Computed elastic constant C11, longitudinal speed of sound, effective hole mass and elastic constant C44 of crystals that contain rubidium

The table below covers 7 crystals that contain rubidium. Its columns give the elastic constant C11, longitudinal speed of sound, effective hole mass and elastic constant C44. None of these values was measured. They come from PBEsol calculations in GPAW 26.7.0.

<table>
<tr><th>crystal</th><th>structure</th><th>C11 (GPa)</th><th>longitudinal speed of sound (km/s)</th><th>hole mass (mₑ)</th><th>C44 (GPa)</th></tr>
<tr><td>RbKS</td><td>P4/nmm</td><td>31.5</td><td>3.30</td><td>1.7</td><td>6.9</td></tr>
<tr><td>RbH</td><td>rock salt</td><td>28.9</td><td>3.00</td><td>0.8</td><td>7.7</td></tr>
<tr><td>Rb2GaInSe4</td><td>I-42m</td><td>40.1</td><td>2.89</td><td>0.6</td><td>10.4</td></tr>
<tr><td>RbInSe2</td><td>R-3m</td><td>66.0</td><td>3.52</td><td>0.5</td><td>20.7</td></tr>
<tr><td>RbLuTe2</td><td>R-3m</td><td>58.1</td><td>3.02</td><td>0.3</td><td>21.1</td></tr>
<tr><td>RbSnAs</td><td>P6_3mc</td><td>52.9</td><td>3.25</td><td>0.3</td><td>16.7</td></tr>
<tr><td>RbKSn2O3</td><td>R-3m</td><td>81.8</td><td>3.62</td><td>0.2</td><td>15.3</td></tr>
</table>

- The effective hole mass spans a range from 0.2 mₑ for RbKSn2O3 to 1.7 mₑ for RbKS.
- Crystals with a higher elastic constant C11 tend to have a smaller effective hole mass.
- Compare RbInSe2 with RbSnAs. The elastic constant C11 is 66.0 GPa for RbInSe2 and 52.9 GPa for RbSnAs. By the tendency, you would expect the opposite of what we find: the effective hole mass of RbInSe2 is larger, 0.5 mₑ against 0.3 mₑ.